Listed below are 14 crystals of the CdI2 type with their maximum zone-centre phonon frequency without LO shift, minimum optical phonon frequency, lattice parameter a and density of states near the Fermi level. All values were calculated with rev-vdW-DF2, using VASP.

| crystal | max. phonon at Γ, no LO shift (cm⁻¹) | min. optical phonon at Γ (cm⁻¹) | a (Å) | DOS within 0.2 eV of the Fermi level (states/eV per atom) |
|---|---|---|---|---|
| CuBr2 | 158.95 | 48.0 | 3.6990 | 1.1 |
| FeI2 | 180.16 | 68.0 | 3.9612 | 1.1 |
| FeBr2 | 219.57 | 91.9 | 3.6738 | 0.9 |
| CoO2 | 562.19 | 459.4 | 2.8057 | 0.9 |
| CoN2 | 529.92 | −253.2 | 2.7482 | 0.9 |
| VS2 | 437.45 | 249.0 | 3.1663 | 0.7 |
| TaO2 | 578.45 | 325.0 | 3.0389 | 0.7 |
| TaSe2 | 261.93 | 147.1 | 3.4700 | 0.5 |
| Nb2C | 619.65 | 153.1 | 3.1242 | 0.5 |
| GeSe2 | 263.72 | 107.0 | 3.6247 | 0.3 |
| HfTe2 | 178.19 | 95.1 | 3.9299 | 0.3 |
| Ta2C | 652.94 | 125.8 | 3.1121 | 0.2 |
| TiS2 | 367.09 | 149.2 | 3.3857 | 0.2 |
| BaGe2 | 202.09 | 101.3 | 4.2681 | 0.1 |

The smallest lattice parameter a is that of CoN2, 2.7482 Å. The largest is that of BaGe2, 4.2681 Å. As a rule, though with exceptions, a crystal with a larger lattice parameter a here has a lower maximum zone-centre phonon frequency without LO shift. Nb2C goes against this. Its lattice parameter a is larger than that of CoN2 (3.1242 Å against 2.7482 Å), yet its maximum zone-centre phonon frequency without LO shift is higher (619.65 cm⁻¹ against 529.92 cm⁻¹). VS2 and Ta2C have nearly the same lattice parameter a (3.1663 Å and 3.1121 Å) but clearly different maximum zone-centre phonon frequency without LO shift: 437.45 cm⁻¹ against 652.94 cm⁻¹. The table lists imaginary frequencies as negative values. Where one appears, the structure is not stable in this form.